Calculations with WC in SIESTA 5.4.2 give the minimum direct gaps of the 18 crystals that contain gallium shown in the table. All structures are those obtained by prior relaxation with PBEsol. The mean atomic mass follows directly from the composition and is not a result of the calculations.

| crystal | structure | mean atomic mass (u) | minimum direct gap (eV) |
|---|---|---|---|
| GaCuTe2 | I-42d | 97.12 | 0.433 |
| AlGa2Sb2As | P3m1 | 80.81 | 0.217 |
| Ga6Sb2As3P | P1 | 76.47 | 0.217 |
| SrGa2As2 | P2_1/c | 75.38 | 1.347 |
| Ga3AlAs4 | P3m1 | 66.98 | 0.604 |
| GaAlAs2 | Cm | 61.64 | 1.002 |
| BaLiGaP2 | I-4m2 | 55.19 | 0.402 |
| GaInN2 | P3m1 | 53.14 | 0.372 |
| GaInN2 | R-3m | 53.14 | 0.554 |
| GaN | zinc blende | 41.87 | 1.812 |
| Al4GaInP6 | C222 | 39.86 | 1.461 |
| AlGa7N8 | P3m1 | 39.19 | 2.119 |
| Al3Ga5N8 | P3m1 | 33.85 | 2.516 |
| Sc2GaN3 | P3m1 | 33.61 | 2.491 |
| GaAlN2 | R-3m | 31.18 | 2.758 |
| Al2Ga2GeO8 | C2/m | 30.31 | 2.952 |
| GaPO4 | I-4 | 27.45 | 5.100 |
| Al5GaN6 | P31m | 24.06 | 3.844 |

Averaged over the 5 crystals that contain arsenic, the minimum direct gap is 0.677 eV, compared with 2.063 eV for the rest. The mean atomic mass broadly runs against the minimum direct gap: crystals whose minimum direct gap is larger mostly have a lower mean atomic mass. Although the minimum direct gap of SrGa2As2 is larger than that of GaInN2 (P3m1) (1.347 eV against 0.372 eV), its mean atomic mass is higher (75.38 u against 53.14 u).